Table of minimum direct gap and ionisation energy for films that contain scandium

Table lists 11 films that contain scandium with minimum direct gap and ionisation energy, calculated with HSE06 in the unnamed plane-wave code. Input structures: relaxed with PBEsol.

| crystal | crystal structure | film | minimum direct gap (eV) | ionisation energy (eV) |
|---|---|---|---|---|
| ScGe2SbTe5(010) | Cm | 11.9 Å | 1.20 | 4.939 |
| Sc2O3(0001) | P-3m1 | 5.5 Å | 5.73 | 8.155 |
| Sc2InN3(10-10) | P-3m1 | 11.2 Å | 0.90 | 4.002 |
| Li2ScInO4(100) | I-4m2 | 4.2 Å | 4.10 | 6.105 |
| Sc2GaInN4(010) | P2_1/m | 7.9 Å | 1.64 | 4.452 |
| ScAl2InN4(11-20) | P3m1 | 6.6 Å | 2.57 | 5.426 |
| ScZnInO4(11-20) | R3m | 8.5 Å | 3.44 | 6.306 |
| YSc2InN4(100) | I-4m2 | 11.6 Å | 1.96 | 4.182 |
| Y2ScGaN4(11-20) | R3m | 6.6 Å | 2.05 | 3.792 |
| Sc3GaIn2N6(010) | C2/m | 9.6 Å | 1.64 | 4.565 |
| ScIn2Cu3O6(010) | C2/m | 14.8 Å | 1.73 | 4.790 |

Crystals with a higher ionisation energy mostly have a larger minimum direct gap as well. Counterexample: ionisation energy of ScGe2SbTe5(010) is higher than that of Y2ScGaN4(11-20) (4.939 eV, 3.792 eV), yet the minimum direct gap of ScGe2SbTe5(010) is smaller (1.20 eV, 2.05 eV). Range of minimum direct gap: from 0.90 eV for Sc2InN3(10-10) to 5.73 eV for Sc2O3(0001). Crystals that contain oxygen: 4, mean minimum direct gap 3.75 eV. All others: mean 1.71 eV.